Calculated minimum direct gaps of crystals that contain magnesium

Listed here are the minimum direct gaps of 15 crystals that contain magnesium, as obtained from PW91 calculations run in Quantum ESPRESSO. The crystal structures had been relaxed with PBEsol before these calculations. Mind that the mean atomic mass is not calculated here. It is fixed by the chemical formula.

```
crystal        structure  minimum direct gap (eV)  mean atomic mass (u)
Mg2HgTe2Se          P3m1                    0.437                 97.23
MgHgSe2             P3m1                    0.279                 95.71
MgPbSeS              R3m                    1.161                 85.63
MgSnSeS              R3m                    0.671                 63.51
MgCdSeS              R3m                    1.179                 61.94
MgZnSe2             P3m1                    1.654                 61.91
Mg3CdI2N2           Cmm2                    1.117                 58.39
MgTa2O6         P4_2/mnm                    3.030                 53.58
MgGeSeS              R3m                    1.167                 51.99
MgZn3S4             P3m1                    2.317                 43.59
MgZn2S3             P3m1                    2.355                 41.87
Mg2Ge       antifluorite                    1.071                 40.41
MgHfAl2O6         P4/mmm                    3.027                 35.28
MgGeO3               R32                    3.162                 28.99
MgAlGaO4             R3m                    3.050                 26.43
```

There is a tendency for the minimum direct gap to be smaller when the mean atomic mass is higher. One exception is MgZnSe2. Its mean atomic mass is higher than that of Mg2Ge (61.91 u against 40.41 u), and still its minimum direct gap, at 1.654 eV, is larger than that of Mg2Ge, at 1.071 eV. Along MgGeSeS 1.167 eV, MgSnSeS 0.671 eV, MgPbSeS 1.161 eV, where only one element moves down its group, the minimum direct gap follows no steady direction.